This table lists the defect formation energy and gap between filled and empty levels of 11 oxygen vacancies in crystals that contain oxygen. The values were calculated with r2SCAN in VASP 6.6.1.

| crystal | crystal structure | defect | defect formation energy (eV) | gap between filled and empty levels (eV) |
|---|---|---|---|---|
| Si6GeSnO16 | C2 | O vacancy (site 3 of 8), cell of 23 atoms | 4.1 | 4.426 |
| Al2GaInO6 | R3 | O vacancy (3-fold site), cell of 39 atoms | 6.1 | 2.676 |
| YTaO4 | P2/c | O vacancy (4-fold site), cell of 23 atoms | 6.4 | 1.500 |
| MgZn2O3 | Pmm2 | O vacancy (site 4 of 4), cell of 23 atoms | 5.3 | 1.494 |
| GaInCu2O4 | Pmma | O vacancy (next to 1 Cu, 2 Ga and 1 In), cell of 31 atoms | 4.0 | 1.236 |
| Ba2ZrSnO6 | P4/mmm | O vacancy (next to 2 Zr), cell of 29 atoms | 7.2 | 0.610 |
| Bi2S2O | – | O vacancy, sheet, cell of 19 atoms | 3.7 | 0.185 |
| Tl2O | – | O vacancy, sheet, cell of 35 atoms | 2.6 | 0.058 |
| NiO | P4_2/mmc | O vacancy, cell of 31 atoms | 4.0 | 0.000 |
| K2TaNbO6 | Cm | O vacancy (site 2 of 4), cell of 29 atoms | 6.4 | 0.000 |
| KNbO3 | Amm2 | O vacancy (5-fold site), cell of 29 atoms | 6.2 | 0.000 |

The O vacancy in Ba2ZrSnO6 has a defect formation energy of 7.2 eV. This is the highest defect formation energy in the table. The O vacancy in Tl2O has the lowest defect formation energy, at 2.6 eV. In this table, the defect formation energy and the gap between filled and empty levels are not clearly related. In defect formation energy, the O vacancy in Al2GaInO6 and the O vacancy in KNbO3 are very close, at 6.1 eV and 6.2 eV. In gap between filled and empty levels, they are far apart, at 2.676 eV and 0.000 eV. Every defect in this list is neutral. Atoms are exchanged with the pure elements to form it, and the energies are given on that basis.